Volume per atom and density across crystals of two elements

We ran r2SCAN+D4 calculations in VASP on 8 crystals of two elements, and the table shows the resulting volume per atom and density. The mean atomic mass is included for reference and is fixed by the formula, not by any calculation.

```
crystal     structure  mean atomic mass (u)  volume per atom (Å³)  density (g/cm³)
MoTe2        P6_3/mmc                117.05                 25.91              7.5
Y2Ge3           P-6m2                 79.14                 23.33              5.6
MoSe2        P6_3/mmc                 84.63                 20.80              6.8
GaP       zinc blende                 50.35                 19.98              4.2
PtS2        CdI2 type                 86.40                 18.91              7.6
La2O3           P-3m1                 65.16                 16.23              6.7
Li2S     antifluorite                 15.31                 15.12              1.7
Al2O3           P-6m2                 20.39                 10.25              3.3
```

Crystals with a higher density mostly have a higher mean atomic mass as well, although the trend is not strict. One exception to this is PtS2, which has a higher density than MoTe2 (7.6 g/cm³ against 7.5 g/cm³), yet its mean atomic mass of 86.40 u is lower than the 117.05 u of MoTe2. Looking at the density, the values span from 1.7 g/cm³ for Li2S to 7.6 g/cm³ for PtS2.